Each row is one of 9 crystals with the fluorite structure. The columns hold density, formation energy and lattice parameter a. The values come from SCAN calculations run in VASP.

\begin{tabular}{lrrr}
\hline
crystal & density (g/cm³) & formation energy (eV/atom) & a (Å) \\
\hline
HfO2 & 11.076 & -3.84 & 5.0164 \\
SiO2 & 4.320 & -1.77 & 4.5205 \\
CoSi2 & 5.136 & -0.42 & 5.2997 \\
NiSi2 & 4.908 & -0.35 & 5.3770 \\
RuSi2 & 5.889 & -0.26 & 5.6184 \\
CoGe2 & 7.807 & -0.15 & 5.5798 \\
HfSi2 & 6.524 & 0.33 & 6.2050 \\
MoSi2 & 5.155 & 0.46 & 5.8087 \\
CoCu2 & 7.452 & 0.53 & 5.4937 \\
\hline
\end{tabular}

The lattice parameter a ranges from 4.5205 Å for SiO2 to 6.2050 Å for HfSi2. Where the lattice parameter a is larger, the formation energy is usually higher too. RuSi2 and CoCu2 run against this tendency. The lattice parameter a of RuSi2 is larger, at 5.6184 Å against 5.4937 Å. Yet its formation energy is lower, at −0.26 eV/atom against 0.53 eV/atom.